Using VASP, the electron affinity, ionisation energy and minimum direct gap of the 11 single layers collected in this table were computed with LDA. Structural relaxation had been carried out separately with PBE+D3(BJ), prior to the calculations reported here.

```
crystal   electron affinity (eV)  ionisation energy (eV)  minimum direct gap (eV)
CdCl2                      4.465                    8.16                     3.70
BiClO                      5.025                    7.68                     3.37
CdGeI4                     4.267                    6.11                     2.36
AsI3                       4.223                    6.37                     2.20
As2S3                      4.083                    5.98                     2.15
CuI                        3.032                    4.99                     1.95
As2Se3                     4.090                    5.45                     1.58
ZnGeBr6                    5.758                    7.11                     1.35
Hf3TeS5                    5.257                    5.95                     1.26
GaInTeSe                   4.497                    5.68                     1.18
As2Te3                     4.351                    4.97                     0.80
```

There is a general tendency for the ionisation energy to be higher where the minimum direct gap is larger. This does not hold for As2S3 compared with ZnGeBr6. With a larger minimum direct gap, 2.15 eV versus 1.35 eV, As2S3 nonetheless has a lower ionisation energy, 5.98 eV versus 7.11 eV. At the upper end of the range of minimum direct gap lies CdCl2 with 3.70 eV, and at the lower end As2Te3 with 0.80 eV.